### A computational survey of density, effective electron mass, mean nearest-neighbour distance and band gap in crystals that contain gallium

Calculated values of the density, effective electron mass, mean nearest-neighbour distance and band gap are presented for 8 crystals that contain gallium. The calculations were carried out with VASP at the LDA level.

| crystal | structure | density (g/cm³) | electron mass (mₑ) | mean nearest-neighbour distance (Å) | band gap (eV) |
|---|---|---|---|---|---|
| GaNO4 | P3_121 | 4.26 | 0.526 | 1.447 | 4.037 |
| TaGaO4 | P3_121 | 5.15 | 0.672 | 1.816 | 4.518 |
| AlGaIn6N8 | P3m1 | 6.72 | 0.064 | 1.991 | 0.451 |
| YAlGaN3 | P3m1 | 6.04 | 0.378 | 2.145 | 0.874 |
| Sc2GaIn2N5 | R3m | 6.86 | 0.461 | 2.212 | 1.648 |
| GaP | R-3m | 4.25 | 0.268 | 2.273 | 0.657 |
| YAlGa2As4 | Pm | 4.68 | 0.082 | 2.462 | 0.411 |
| GaIn7As2P6 | Pm | 5.07 | 0.032 | 2.488 | 0.357 |

Values of the band gap range from 0.357 eV for GaIn7As2P6 to 4.518 eV for TaGaO4. In broad terms, the band gap tends to be larger where the effective electron mass is larger. Comparing YAlGa2As4 with AlGaIn6N8 illustrates a departure from the trend. With an effective electron mass of 0.082 mₑ against 0.064 mₑ, YAlGa2As4 might be expected to follow the pattern, yet its band gap of 0.411 eV is smaller than the 0.451 eV found for AlGaIn6N8. Averaged over the 3 crystals that contain aluminium, the band gap is 0.579 eV. For the other crystals the mean is 2.243 eV.